### Results for crystals that contain nitrogen: density and volume per atom

Using Quantum ESPRESSO at the PBEsol level, I obtained the density and volume per atom of 9 crystals that contain nitrogen, as listed below. Unlike the other columns, the mean atomic mass comes from the formula and not from any calculation.

| crystal | structure | density (g/cm³) | volume per atom (Å³) | mean atomic mass (u) |
|---|---|---|---|---|
| NbMoCN | C2 | 8.534 | 10.45 | 54 |
| AlIn3N4 | P6_3mc | 6.301 | 14.08 | 53 |
| ScAl2InN4 | P-42m | 4.490 | 12.47 | 34 |
| Al5InN6 | R3 | 4.125 | 11.20 | 28 |
| Ta2NbN3 | P-3m1 | 12.966 | 10.60 | 83 |
| Cu2AgN | P4/mmm | 6.881 | 15.02 | 62 |
| Sr2CaN2 | I4/mmm | 3.748 | 21.56 | 49 |
| RbReN2F2 | C2/c | 5.575 | 16.76 | 56 |
| Ti5VN6 | C2/m | 5.661 | 9.15 | 31 |

Crystals with a higher mean atomic mass mostly have a higher density as well. One counterexample is Sr2CaN2 compared with Ti5VN6. Its mean atomic mass is higher (49 u versus 31 u), while its density is lower (3.748 g/cm³ versus 5.661 g/cm³). Sr2CaN2 is less dense than Ti5VN6 although its atoms are heavier, because they take up more room: 21.56 Å³ per atom against 9.15 Å³. In this table Ta2NbN3 has the highest density, 12.966 g/cm³, and Sr2CaN2 the lowest, 3.748 g/cm³.

I cannot tell from these calculations whether every crystal here can actually be made. Some of them are known only on paper.